Calculated transverse speed of sound, elastic constant C12 and elastic constant C13 for crystals of two elements

This table gives calculated transverse speed of sound, elastic constant C12 and elastic constant C13 for 9 crystals of two elements. All values come from PET-OMat-S calculations that we run in UPET.

| crystal | transverse speed of sound (km/s) | C12 (GPa) | C13 (GPa) |
|---|---|---|---|
| MnAl (P4/mmm) | 4.22 | 49.73 | 92.12 |
| TaAl3 (I4/mmm) | 3.59 | 106.21 | 70.15 |
| Hf5Se4 (I4/m) | 2.12 | 63.24 | 62.51 |
| Al7Pt (R-3m) | 2.10 | 65.83 | 73.23 |
| Ta3W (P4/mmm) | 1.53 | 184.76 | 175.97 |
| Si3Sb4 (P6_3/m) | 1.51 | 25.96 | 29.66 |
| Hg2Pd (P4/mmm) | 1.29 | 24.19 | 53.61 |
| Ta3Nb2 (I4/mmm) | 1.25 | 155.26 | 155.00 |
| AuSi (NiAs type) | 0.92 | 92.49 | 91.23 |

For this set of crystals, knowing the transverse speed of sound tells us little about the elastic constant C12.